Computed outward shift of the neighbours and maximum shift of a host atom of iridium vacancies

Listed are 7 iridium vacancies with their outward shift of the neighbours and maximum shift of a host atom, as calculated in MACE with MACE-MPA-0.

| crystal | crystal structure | defect | mean outward shift of neighbours (Å) | max. shift of a host atom (Å) |
|---|---|---|---|---|
| PaIr3 | P4/mmm | Ir vacancy (site 1 of 2), +2.4% biaxial strain in the (001) plane, cell of 31 atoms | -0.02 | 0.09 |
| TiIrO4 | Cmmm | Ir vacancy, cell of 23 atoms | 0.18 | 0.27 |
| TiIr2WO8 | Cmm2 | Ir vacancy (site 2 of 2), cell of 23 atoms | 0.14 | 0.23 |
| K4IrO4 | I4/m | Ir vacancy, cell of 35 atoms | 0.78 | 0.79 |
| IrTe2 | Pa-3 | Ir vacancy, cell of 23 atoms | -0.03 | 0.11 |
| Ir2RuWO8 | Cmm2 | Ir vacancy (site 2 of 2), cell of 23 atoms | 0.17 | 0.30 |
| IrO2 | P4_2/mnm | Ir vacancy, cell of 23 atoms | 0.11 | 0.15 |

Where the outward shift of the neighbours was larger, the maximum shift of a host atom was mostly larger too. The comparison of the Ir vacancy in PaIr3 with the Ir vacancy in IrTe2 ran the other way. With -0.02 Å against -0.03 Å, the Ir vacancy in PaIr3 had the larger outward shift of the neighbours, yet its maximum shift of a host atom of 0.09 Å was smaller than the 0.11 Å of the Ir vacancy in IrTe2.